Computed transverse speed of sound, Poisson's ratio, longitudinal speed of sound and minimum optical phonon frequency for crystals of space group Pm

Calculated transverse speed of sound, Poisson's ratio, longitudinal speed of sound and minimum optical phonon frequency for 13 crystals of space group Pm follow. Method: PET-OMat-S+D3(BJ), program: UPET 0.3.1.

| crystal | transverse speed of sound (km/s) | Poisson's ratio | longitudinal speed of sound (km/s) | min. optical phonon at Γ (cm⁻¹) |
|---|---|---|---|---|
| Si5SnN8 | 4.68 | 0.28 | 8.519 | 101.4 |
| TaNbAs2O10 | 3.43 | 0.25 | 5.953 | 44.1 |
| Al4SbAsP2 | 3.27 | 0.29 | 6.006 | 38.7 |
| Nb3Al3N8 | 3.21 | 0.36 | 6.805 | 85.7 |
| Ga4SbAsP2 | 2.81 | 0.26 | 4.910 | 37.2 |
| Ga2B2Sb2AsP | 2.80 | 0.28 | 5.035 | 49.9 |
| In4SbAsP2 | 2.19 | 0.30 | 4.073 | 27.8 |
| Zn3HgSeS3 | 2.13 | 0.33 | 4.249 | 14.2 |
| Zn2TeSe | 2.10 | 0.31 | 3.966 | 36.4 |
| Zn3Cd3Te4S2 | 1.78 | 0.34 | 3.609 | 20.1 |
| Mg3Cd3Te4S2 | 1.69 | 0.36 | 3.626 | 22.2 |
| Cd4TeSe2S | 1.60 | 0.37 | 3.514 | 26.0 |
| Cd4Te2SeS | 1.47 | 0.38 | 3.337 | 16.4 |

Minimum optical phonon frequency is highest for Si5SnN8, at 101.4 cm⁻¹, and lowest for Zn3HgSeS3, at 14.2 cm⁻¹. The table shows a tendency for minimum optical phonon frequency to follow longitudinal speed of sound. Crystals with a higher longitudinal speed of sound mostly have a higher minimum optical phonon frequency.

Zn3HgSeS3 and Cd4TeSe2S go against this tendency. Zn3HgSeS3 has the higher longitudinal speed of sound (4.249 km/s against 3.514 km/s), yet its minimum optical phonon frequency is lower: 14.2 cm⁻¹ against 26.0 cm⁻¹. A further case runs against the trend. Ga2B2Sb2AsP has a longitudinal speed of sound of 5.035 km/s and a minimum optical phonon frequency of 49.9 cm⁻¹, while Al4SbAsP2 has 6.006 km/s and 38.7 cm⁻¹, so Al4SbAsP2 has the higher longitudinal speed of sound of the two, yet its minimum optical phonon frequency is lower. For the 5 crystals that contain sulfur, the mean minimum optical phonon frequency comes to 19.8 cm⁻¹. The other crystals give 52.6 cm⁻¹.